I ran r2SCAN calculations in GPAW for 9 crystals of space group P2_1/c that contain oxygen, and the table collects their lattice parameter b and density.

| crystal | b (Å) | density (g/cm³) |
|---|---|---|
| WO2 | 4.5251 | 12.028 |
| HfO2 | 5.1859 | 10.096 |
| ZrO2 | 5.2126 | 5.812 |
| LuScAl2O6 | 5.1698 | 5.540 |
| MnHO2 | 5.2871 | 4.280 |
| GeSe2O6 | 6.8355 | 4.278 |
| ScOF | 5.1380 | 3.893 |
| NaCO2 | 5.2599 | 2.384 |
| LiBO2 | 4.3570 | 2.218 |

The largest lattice parameter b in the table belongs to GeSe2O6 (6.8355 Å), the smallest to LiBO2 (4.3570 Å). I looked for a link between density and lattice parameter b here and did not find a clear one. MnHO2 and GeSe2O6 have nearly the same density (4.280 g/cm³ and 4.278 g/cm³), but clearly different lattice parameters b (5.2871 Å and 6.8355 Å).